We ran PET-OMat-S calculations in UPET for 9 crystals that contain germanium. The table shows the resulting volume per atom and density.

| crystal | structure | volume per atom (Å³) | density (g/cm³) |
|---|---|---|---|
| HfSi4Ge2C3 | I-4m2 | 15.4 | 5.1 |
| HfGeO4 | I4_1/a | 10.5 | 8.3 |
| HfNbGe4 | F222 | 17.2 | 9.1 |
| Pd7PtSi4Ge4 | Pm | 15.9 | 8.8 |
| GeSn4Te5 | I4 | 32.1 | 6.1 |
| Si7GeC6 | Imm2 | 11.6 | 3.5 |
| Ru6SiGe | R-3m | 14.0 | 10.5 |
| NiPdSiGe | P2_1 | 14.5 | 7.6 |
| Sc2Ge3Te3Se3 | C2/m | 26.3 | 5.3 |

Across the table, the volume per atom ranges from 10.5 Å³ for HfGeO4 to 32.1 Å³ for GeSn4Te5. Knowing the density of a crystal here does not tell much about its volume per atom. The density follows from two numbers: the mean atomic mass and the volume per atom. Divide the first by the second. With u and Å³, multiply by 1.6605 for g/cm³. Crystals that contain silicon (5 of them) average 14.3 Å³ in volume per atom, the rest 21.5 Å³.